Calculated with MACE-MPA-0 in MACE 0.3.16, the elastic constant C11, maximum zone-centre phonon frequency without LO shift and formation energy of 14 crystals of space group Fm-3m are set out below.

| crystal | C11 (GPa) | max. phonon at Γ, no LO shift (cm⁻¹) | formation energy (eV/atom) |
|---|---|---|---|
| Cs2ScInH6 | 60 | 1146.8 | -0.1846 |
| LuScAl2O6 | 406 | 912.5 | -3.1546 |
| LaYSc2O6 | 341 | 830.5 | -3.3515 |
| KLaTi2O6 | 329 | 825.7 | -3.1466 |
| Ca2TiTaO6 | 342 | 801.3 | -3.1181 |
| K2TaBiO6 | 269 | 753.0 | -2.0270 |
| Sr2LaTiO6 | 203 | 717.3 | -2.9279 |
| CsLaTa2O6 | 330 | 693.9 | -2.7324 |
| SrRu2PbO6 | 217 | 644.5 | -1.4578 |
| FeNi6Pt | 294 | 278.9 | -0.0623 |
| Mg7Ta | 64 | 256.5 | 0.2045 |
| Mg7Mn | 55 | 252.7 | 0.1024 |
| Mg7Zr | 52 | 235.3 | 0.0440 |
| Au3Sn | 81 | 91.3 | -0.0354 |

The elastic constants C11 and formation energies broadly run in opposite directions: crystals with a higher elastic constant C11 mostly show a lower formation energy. FeNi6Pt is an exception: its elastic constant C11 is higher than that of Sr2LaTiO6 (294 GPa against 203 GPa), yet its formation energy is higher (-0.0623 eV/atom against -2.9279 eV/atom). The highest elastic constant C11 in the table belongs to LuScAl2O6, at 406 GPa, and the lowest to Mg7Zr, at 52 GPa.